# Calculated electron affinity, ionisation energy, minimum direct gap and mean nearest-neighbour distance of films that contain antimony

For 13 films that contain antimony, we calculated electron affinity, ionisation energy, minimum direct gap and mean nearest-neighbour distance with PBE in VASP 6.6.1. The results are in the table.

<table>
<tr><th>crystal</th><th>crystal structure</th><th>film</th><th>electron affinity (eV)</th><th>ionisation energy (eV)</th><th>minimum direct gap (eV)</th><th>mean nearest-neighbour distance (Å)</th></tr>
<tr><td>SrSb2O6(11-20)</td><td>P-31m</td><td>10.7 Å</td><td>5.133</td><td>7.103</td><td>2.0</td><td>2.0377</td></tr>
<tr><td>Ga2SbAsP2(100)</td><td>Imm2</td><td>5.9 Å</td><td>4.798</td><td>5.110</td><td>0.3</td><td>2.4888</td></tr>
<tr><td>Al4Bi2SbP(11-20)</td><td>P3m1</td><td>6.5 Å</td><td>4.388</td><td>4.717</td><td>0.3</td><td>2.5910</td></tr>
<tr><td>Al2SbAs(100)</td><td>P-4m2</td><td>14.8 Å</td><td>4.339</td><td>4.865</td><td>1.1</td><td>2.5547</td></tr>
<tr><td>ZnSnSb2(110)</td><td>I-42d</td><td>4.5 Å</td><td>4.260</td><td>4.799</td><td>0.8</td><td>2.7003</td></tr>
<tr><td>In3Sb2P(100)</td><td>I-4m2</td><td>9.1 Å</td><td>4.129</td><td>4.596</td><td>0.5</td><td>2.7165</td></tr>
<tr><td>Al2GaSbAs2(11-20)</td><td>P3m1</td><td>8.4 Å</td><td>4.066</td><td>5.008</td><td>1.3</td><td>2.5053</td></tr>
<tr><td>AlGa2SbP2(11-20)</td><td>P3m1</td><td>8.1 Å</td><td>4.059</td><td>5.040</td><td>1.3</td><td>2.4154</td></tr>
<tr><td>Al4SbAsP2(010)</td><td>Cm</td><td>4.1 Å</td><td>3.695</td><td>5.659</td><td>2.1</td><td>2.3695</td></tr>
<tr><td>Al3SbAs2(100)</td><td>I-4m2</td><td>4.2 Å</td><td>3.682</td><td>5.117</td><td>1.5</td><td>2.4613</td></tr>
<tr><td>Al4GaSb2As3(11-20)</td><td>R3m</td><td>4.2 Å</td><td>3.681</td><td>5.328</td><td>1.7</td><td>2.4718</td></tr>
<tr><td>CdSb2(100)</td><td>Pna2_1</td><td>17.0 Å</td><td>3.628</td><td>4.456</td><td>0.8</td><td>2.8338</td></tr>
<tr><td>Li3Zn2SbO6(010)</td><td>C2/m</td><td>4.6 Å</td><td>3.373</td><td>5.454</td><td>2.1</td><td>1.9650</td></tr>
</table>

In most cases, the crystal with the larger mean nearest-neighbour distance has the lower ionisation energy. Al4GaSb2As3(11-20) and AlGa2SbP2(11-20) break the trend. With 2.4718 Å, the mean nearest-neighbour distance of Al4GaSb2As3(11-20) is larger than the 2.4154 Å of AlGa2SbP2(11-20). The ionisation energy of Al4GaSb2As3(11-20) is higher, though: 5.328 eV against 5.040 eV. The largest mean nearest-neighbour distance is found for CdSb2(100) (2.8338 Å), the smallest mean nearest-neighbour distance for Li3Zn2SbO6(010) (1.9650 Å).